The table lists the elastic constant C13 and formation energy of 10 crystals that contain hydrogen. All values were calculated with r2SCAN in the unnamed code.

| crystal | structure | C13 (GPa) | formation energy (eV/atom) |
|---|---|---|---|
| CoPtH6 | R-3 | 36.75 | 0.1325 |
| Li2HCl | R-3m | 9.29 | −1.1719 |
| Cd2AsH | P4/mmm | 44.27 | 0.1415 |
| Ba8Sb4H2O | I4/mmm | 17.19 | −1.4182 |
| SrCdSnH2 | P3m1 | 18.35 | −0.3598 |
| Th2AlH4 | I4/mcm | 51.96 | −0.5132 |
| Th2GaH4 | I4/mcm | 56.18 | −0.5908 |
| Na4LiH5 | I4/mmm | 12.61 | −0.2944 |
| TiH2 | I4/mmm | 116.76 | −0.5497 |
| Mg2AsH | P4/mmm | 12.84 | −0.4961 |

Sorted by elastic constant C13, the table starts with Li2HCl at 9.29 GPa. It ends with TiH2 at 116.76 GPa. No clear tendency links the formation energy to the elastic constant C13 here.